Volume per atom and density of crystals that contain osmium

The volume per atom and density reported here for 20 crystals that contain osmium are calculated values. I obtained them with PBE, as implemented in the unnamed code, and list them in the table. Unlike the other columns, the mean atomic mass is not a result of the calculations but is fixed by the formula.

\begin{tabular}{lrrr}
\hline
crystal & volume per atom (Å³) & mean atomic mass (u) & density (g/cm³) \\
\hline
Os2Mo (Immm) & 14.85 & 158.8 & 17.76 \\
OsC6 (Fm-3m) & 9.37 & 37.5 & 6.64 \\
AlOsB (I4mm) & 11.60 & 76.0 & 10.88 \\
Al3Os (P4/mmm) & 14.49 & 67.8 & 7.77 \\
Rh3Os5 (P1) & 14.19 & 157.5 & 18.43 \\
OsGe3 (Im-3m) & 17.76 & 102.0 & 9.54 \\
Os2W (P4\_2/mmc) & 17.49 & 188.1 & 17.86 \\
ZrFeOs (P4/nmm) & 16.14 & 112.4 & 11.56 \\
Ag3Os (P-6m2) & 17.41 & 128.5 & 12.25 \\
OsCl (WC type) & 15.16 & 112.8 & 12.36 \\
Au6Ru3Os7 (P1) & 15.50 & 176.0 & 18.86 \\
NaOs2H6 (F-43m) & 9.31 & 45.5 & 8.12 \\
Os3Cl (Cu3Au type) & 14.92 & 151.5 & 16.86 \\
Li3Os (P6/mmm) & 13.64 & 52.8 & 6.42 \\
BaOs2 (P6/mmm) & 20.54 & 172.6 & 13.96 \\
SrOs (CsCl type) & 23.34 & 138.9 & 9.89 \\
Os2SiC2 (P6mm) & 14.30 & 86.5 & 10.05 \\
CuOs (Cm) & 13.38 & 126.9 & 15.74 \\
Mg2OsH6 (Fm-3m) & 8.28 & 27.2 & 5.46 \\
Sr3Os (Cu3Au type) & 31.29 & 113.3 & 6.01 \\
\hline
\end{tabular}

I find the highest density for Au6Ru3Os7 (18.86 g/cm³) and the lowest density for Mg2OsH6 (5.46 g/cm³). As a rule, though not without exception, a crystal with a higher density also has a higher mean atomic mass here. I find a departure from this tendency in AlOsB and Sr3Os. The density is 10.88 g/cm³ for AlOsB and 6.01 g/cm³ for Sr3Os, so it is higher for AlOsB, yet the mean atomic mass of AlOsB, 76.0 u, is lower than the 113.3 u of Sr3Os. Sr3Os has heavier atoms than AlOsB and is nevertheless less dense. This is because each atom of Sr3Os occupies 31.29 Å³, compared with 11.60 Å³ in AlOsB, which more than offsets the higher mass.